### Computed defect formation energy and outward shift of the neighbours for a set of point defects in crystals that contain gallium

We calculated the defect formation energy and outward shift of the neighbours of 14 point defects in crystals that contain gallium with MACE-MPA-0 in MACE 0.3.16. The results are collected in the table below.

```
crystal	crystal structure	defect	defect formation energy (eV)	mean outward shift of neighbours (Å)
Nb3Ga2	P4/mbm	Nb vacancy (4-fold site), cell of 29 atoms	2.2	-0.14
AlGaIn2As4	P3m1	In-on-Ga antisite, cell of 32 atoms	0.2	0.11
AlGa2P3	P3m1	P vacancy (next to 3 Al and 1 Ga), cell of 23 atoms	3.1	-0.30
Al2GaSb3	P3m1	Al vacancy (site 3 of 4), cell of 35 atoms	1.7	-0.26
Al2GaInN4	Pm	Ga vacancy, cell of 31 atoms	6.5	0.15
GaP	zinc blende	P vacancy, cell of 31 atoms	1.7	-0.42
AlGa5N6	P31m	N vacancy (site 3 of 3), cell of 35 atoms	4.0	-0.08
Hf6Ga2Fe	P-62m	Fe-on-Hf antisite (13-fold site), cell of 27 atoms	1.4	-0.04
GaAlAs2	P3m1	Ga-on-As antisite (site 6 of 8), cell of 48 atoms	1.5	0.02
AlGa2N3	Cm	N vacancy (site 6 of 6), cell of 35 atoms	4.5	-0.07
Zn2Al3GaO8	R-3m	Zn vacancy, cell of 27 atoms	6.1	0.09
Ga3InSb2As2	P3m1	Sb-on-As antisite (next to 3 Ga and 1 In), +1.6% biaxial strain in the (0001) plane, cell of 32 atoms	0.1	0.12
Ga4AsP3	Amm2	Ga-on-P antisite (site 1 of 2), cell of 32 atoms	1.5	0.04
Al2Ga3InN6	R3	N vacancy (site 1 of 4), cell of 23 atoms	3.6	-0.02
```

The highest defect formation energy in the table belongs to the Ga vacancy in Al2GaInN4 (6.5 eV), and the lowest to the Sb-on-As antisite in Ga3InSb2As2 (0.1 eV). In this table, the defect formation energy and the outward shift of the neighbours show no clear relation. All defects here carry no charge. Their energies refer to atoms exchanged with the pure elements.